The table lists longitudinal speed of sound, maximum zone-centre phonon frequency without LO shift and volume per atom for 14 crystals of space group Cmm2, calculated with PET-OMAD-S in UPET.

```
crystal       longitudinal speed of sound (km/s)  max. phonon at Γ, no LO shift (cm⁻¹)  volume per atom (Å³)
TaW2Mo                                     4.766                                   227                  16.0
TaNbMo2                                    4.948                                   236                  16.4
Sc3Al3Ga2As8                               4.458                                   361                  24.6
Hf2WMoSi8                                  5.966                                   367                  14.6
Nb2WMoSi8                                  7.214                                   385                  13.9
Si5Sn2Pb                                   4.500                                   425                  25.4
Sc3Al3Ga2P8                                5.685                                   435                  22.2
TiVW2S8                                    5.617                                   472                  17.9
Si5Sn2C                                    6.030                                   584                  20.2
Si3Ge2PbC2                                 5.187                                   728                  16.9
Sc3Al3Ga2N8                                8.008                                   735                  12.0
Si3Ge2SnC2                                 5.900                                   736                  16.3
TiVW2O8                                    7.209                                   773                  10.5
TaNb2WO8                                   6.888                                   801                  11.6
```

The table shows a tendency for the longitudinal speed of sound to be lower in crystals whose volume per atom is larger. An exception is Si5Sn2C: its volume per atom is larger than that of TaW2Mo (20.2 Å³ against 16.0 Å³), but its longitudinal speed of sound is higher (6.030 km/s against 4.766 km/s). Sc3Al3Ga2As8 has the lowest longitudinal speed of sound in the table, at 4.458 km/s. The highest longitudinal speed of sound, 8.008 km/s, is found for Sc3Al3Ga2N8. These results do not indicate whether every crystal listed can be made. Some of them exist only on paper.